Calculated density and volume per atom for crystals with the antifluorite structure

The table lists density and volume per atom for 7 crystals with the antifluorite structure, calculated with HSE06 in VASP. Mean atomic mass is listed for reference. It is determined by the formula and not by the calculations.

```
crystal  density (g/cm³)  volume per atom (Å³)  mean atomic mass (u)
K2S                  1.8                    34                    37
Na2S                 1.9                    23                    26
Mg2Si                2.0                    21                    26
Li2O                 2.1                     8                    10
Na2Te                3.0                    32                    58
Rb2Te                3.2                    52                   100
Mg2Sn                3.6                    26                    56
```

Volume per atom ranges from 8 Å³ for Li2O to 52 Å³ for Rb2Te. On the whole, mean atomic mass follows volume per atom. Entries with a larger volume per atom mostly show a higher mean atomic mass. The tendency does not hold for K2S compared with Na2Te. Although the volume per atom of K2S is larger (34 Å³ against 32 Å³), its mean atomic mass, 37 u, is lower than the 58 u of Na2Te.